The band gap and density of 8 crystals of space group I-4m2 are given in the table below. None of these values is measured: each was calculated with AM05 in SIESTA 5.4.2.

```
crystal    band gap (eV)  density (g/cm³)
CaCoNiSb2           0.00             6.74
AlCuAg2             0.00             8.62
W4SN                0.00            15.86
Hf4CN               0.00            13.06
Si2Ge3Sn            0.29             4.55
Mg4SbNCl2           0.49             3.17
Al4GaP5             1.49             2.67
Al2InN3             1.84             4.83
```

The mean band gap is 1.11 eV for the 3 crystals that contain aluminium and 0.16 eV for all the others. The data suggest that the density tends to decrease as the band gap increases, even if not every crystal follows this. Al2InN3 and Mg4SbNCl2 are a case where the tendency fails, since Al2InN3 has the larger band gap (1.84 eV compared with 0.49 eV) but a density that is higher (4.83 g/cm³ compared with 3.17 g/cm³).